**Films that contain silicon: calculated ionisation energy and minimum direct gap**

In the following table you will find 6 films that contain silicon together with their ionisation energy and minimum direct gap. All of these numbers were calculated with PBE+rVV10L in VASP 6.6.1. For the structures themselves I relied on a prior relaxation with PBE.

```
crystal         crystal structure             film  ionisation energy (eV)  minimum direct gap (eV)
SnGeSiC(11-20)               P3m1            7.5 Å                     4.6                    0.148
SiGe(11-20)                  P3m1  7.9 Å, H-capped                     4.6                    1.205
Si3Ge4C(11-20)               P3m1            9.5 Å                     4.7                    0.298
Si2Ge(010)                   Imm2  5.9 Å, H-capped                     4.9                    1.482
SiC(10-10)               wurtzite  8.0 Å, H-capped                     5.0                    3.118
ZrSiO4(001)                I4_1/a            8.0 Å                     7.4                    4.088
```

As a tendency, the minimum direct gap and the ionisation energy rise together in this table. The tendency does not hold for SiGe(11-20) and Si3Ge4C(11-20). The minimum direct gap of SiGe(11-20) is 1.205 eV and that of Si3Ge4C(11-20) is 0.298 eV, but the ionisation energy of SiGe(11-20), 4.6 eV, is lower than the 4.7 eV of Si3Ge4C(11-20).